### Young's modulus, band gap, electronic permittivity and transverse speed of sound for a set of crystals that contain chlorine

The table below lists the Young's modulus, band gap, electronic permittivity and transverse speed of sound of 12 crystals that contain chlorine. All values were calculated with PBEsol in VASP 6.6.1.

```
crystal	structure	Young's modulus (GPa)	band gap (eV)	electronic relative permittivity	transverse speed of sound (km/s)
CsNaCl2	Cmcm	25.0	4.7	2.648	1.764
Ca2Br3Cl	Pm	27.7	4.5	3.214	1.834
Cs2TeBr3Cl3	Fmm2	15.8	2.1	3.786	1.243
CsKCd2Cl6	Fm-3m	40.1	1.7	3.439	2.049
SrCl2	Pnnm	17.5	5.3	2.660	1.593
Li4ClF3	Pm-3m	91.2	7.4	2.367	3.961
CsCdCl3	cubic perovskite	42.5	1.7	3.570	1.986
Sr4H4Br3Cl	I4mm	57.2	3.6	4.009	2.312
BaCl2	Pnma	33.5	4.9	3.393	1.754
Cs3Br2Cl	P-3m1	23.9	4.6	3.109	1.460
Ba2SrCl6	P-62m	46.7	4.2	3.436	2.119
CaCl2	fluorite	40.1	4.7	3.221	2.430
```

As a rough rule in this set, the higher the Young's modulus, the higher the transverse speed of sound, with some pairs breaking the pattern. Ba2SrCl6 runs against this trend. Its Young's modulus is higher than that of CaCl2 (46.7 GPa against 40.1 GPa), yet its transverse speed of sound is lower (2.119 km/s against 2.430 km/s).